### Table of band gap, volume per atom, density of states near the Fermi level and formation energy for a set of crystals that contain oxygen

Listed below are the band gap, volume per atom, density of states near the Fermi level and formation energy of 10 crystals that contain oxygen. All values are calculated, with LDA as the method and SIESTA as the program.

| crystal | structure | band gap (eV) | volume per atom (Å³) | DOS within 0.2 eV of the Fermi level (states/eV per atom) | formation energy (eV/atom) |
|---|---|---|---|---|---|
| KNb2BiO6 | I-42m | 0.000 | 12.626 | 0.33 | -2.58 |
| Fe2SeO | R-3m | 0.000 | 12.053 | 0.86 | -0.45 |
| CuO | P4_2/mmc | 0.000 | 10.357 | 0.53 | -0.80 |
| SrAuO2 | P4/mmm | 0.000 | 14.445 | 0.12 | -1.79 |
| TiNbPb2O6 | P4/mmm | 0.000 | 12.375 | 0.22 | -2.68 |
| Ca2CuCl2O2 | I4/mmm | 0.000 | 15.001 | 0.13 | -2.46 |
| TaNbO4 | Cmmm | 0.000 | 11.416 | 0.47 | -3.11 |
| RuBiO3 | P4mm | 0.000 | 12.296 | 0.55 | -1.16 |
| CrMoO6 | P4/mmm | 0.000 | 12.437 | 0.46 | -1.92 |
| Sr2ZrNbO6 | P4/mmm | 0.000 | 13.264 | 0.20 | -3.55 |

- The largest volume per atom in the table belongs to Ca2CuCl2O2 (15.001 Å³), the smallest to CuO (10.357 Å³).
- In general, the larger the volume per atom, the lower the density of states near the Fermi level, with some exceptions.
- This does not hold for Fe2SeO and CuO. The volume per atom is 12.053 Å³ for Fe2SeO and 10.357 Å³ for CuO, while the density of states near the Fermi level is 0.86 states/eV per atom and 0.53 states/eV per atom, so the density of states near the Fermi level of Fe2SeO is higher.
- An almost identical volume per atom, 12.375 Å³ for TiNbPb2O6 and 12.296 Å³ for RuBiO3, does not lead to a similar density of states near the Fermi level. The values are 0.22 states/eV per atom and 0.55 states/eV per atom.